Values: formation energy and band gap of 13 crystals that contain yttrium, obtained from PBE calculations run in GPAW. No calculation is needed for the mean atomic mass: the formula gives it.

| crystal | formation energy (eV/atom) | band gap (eV) | mean atomic mass (u) |
|---|---|---|---|
| YPdBi (half-Heusler) | −0.96 | 0.00 | 134.8 |
| YInPd (half-Heusler) | −0.67 | 0.00 | 103.4 |
| Y2GaSn2As (Amm2) | −0.62 | 0.00 | 93.3 |
| Na2YAuBr6 (Fm-3m) | −1.28 | 1.61 | 81.1 |
| LaYAl4Rh6 (P6/mmm) | −0.88 | 0.00 | 79.4 |
| YCu5 (P6/mmm) | −0.20 | 0.00 | 67.8 |
| La2YAlO6 (P3m1) | −3.03 | 2.51 | 49.0 |
| SrY2SnO6 (R32) | −2.65 | 1.40 | 48.0 |
| LuYAl2O6 (R3) | −3.22 | 5.26 | 41.4 |
| NaYSO (Pmm2) | −2.09 | 1.93 | 40.0 |
| LaYAl2O6 (I-42m) | −3.24 | 3.68 | 37.8 |
| Y2Sc4AlN7 (C2/m) | −1.63 | 0.24 | 34.5 |
| YAlO3 (Imma) | −3.27 | 4.43 | 32.8 |

The 6 crystals that contain oxygen average 3.20 eV in band gap, the others 0.26 eV. Where the formation energy is higher, the band gap tends to be smaller. The trend fails for Na2YAuBr6 against SrY2SnO6. With the higher formation energy (−1.28 eV/atom against −2.65 eV/atom), Na2YAuBr6 has the larger band gap (1.61 eV against 1.40 eV).

Calculated with PBE, band gaps usually come out smaller than measured.